**The substitution energy and density of states near the Fermi level of aluminium-doped crystals**

Calculations with r2SCAN+D3(BJ) in the unnamed code give the substitution energy and density of states near the Fermi level of 8 aluminium-doped crystals, collected in the table.

| crystal | crystal structure | defect | substitution energy (eV) | DOS within 0.4 eV of the Fermi level (states/eV per atom) |
|---|---|---|---|---|
| TiTe2 | CdI2 type | Al-doped, cell of 27 atoms | 1.74 | 0.401 |
| Ru2B3 | P6_3/mmc | Al-doped, cell of 40 atoms | 1.57 | 0.216 |
| Nb2GaC | P6_3/mmc | Al-doped, cell of 32 atoms | 0.12 | 0.372 |
| Ti2SiGe | Pmmm | Al-doped, −1.2% biaxial strain in the (100) plane, cell of 32 atoms | 0.11 | 0.570 |
| Mg2Ga3Ru | R-3m | Al-doped, cell of 24 atoms | -0.09 | 0.369 |
| ZrSnTe4 | P-3m1 | Al-doped, cell of 24 atoms | -0.51 | 0.336 |
| Nb2PdSe2S4 | C2/m | Al-doped, cell of 45 atoms | -0.59 | 0.154 |
| Nb3In | Pm-3n | Al-doped, cell of 32 atoms | -0.69 | 1.209 |

The highest substitution energy belongs to Al-doped TiTe2 (1.74 eV), the lowest to Al-doped Nb3In (-0.69 eV). Knowing the substitution energy of a crystal in this table says little about its density of states near the Fermi level. The 3 crystals that contain niobium have a mean substitution energy of -0.39 eV, the others one of 0.56 eV.

Defect energies are referenced to the pure elements as reservoirs for exchanged atoms, and all defects are neutral.